Below are calculated band gaps for 11 crystals that contain lead. The calculations used r2SCAN and ran in VASP. These calculations start from structures that were already relaxed with PBEsol. Unlike the other values, the mean atomic mass is fixed by the formula alone.

| crystal | structure | band gap (eV) | mean atomic mass (u) |
|---|---|---|---|
| Ge2SnPb | Pmm2 | 0.000 | 118 |
| SiGePbC | R3m | 0.000 | 80 |
| Mn3Fe3Pb2 | P-6m2 | 0.000 | 93 |
| Pt6Si2Pb | P-62m | 0.000 | 159 |
| SnPb2TeSe2 | Imm2 | 0.194 | 136 |
| ZrCo2PbO6 | P4/mmm | 0.214 | 51 |
| CdSnPb3S5 | I4mm | 0.276 | 101 |
| Pb6SeS5 | C2/m | 0.547 | 124 |
| Pb5TeSe4 | C2/m | 0.651 | 148 |
| NbGaPb2O6 | P4/mmm | 1.491 | 67 |
| ZrHf2Pb3O9 | Cm | 3.519 | 81 |

In this set, the band gap does not track the mean atomic mass. The two seem unrelated. Compare SiGePbC and ZrHf2Pb3O9. Their mean atomic mass barely differs: 80 u against 81 u. Their band gap does: 0.000 eV against 3.519 eV. Calculations like these cannot tell whether every one of these crystals can actually be made. Some exist only on paper.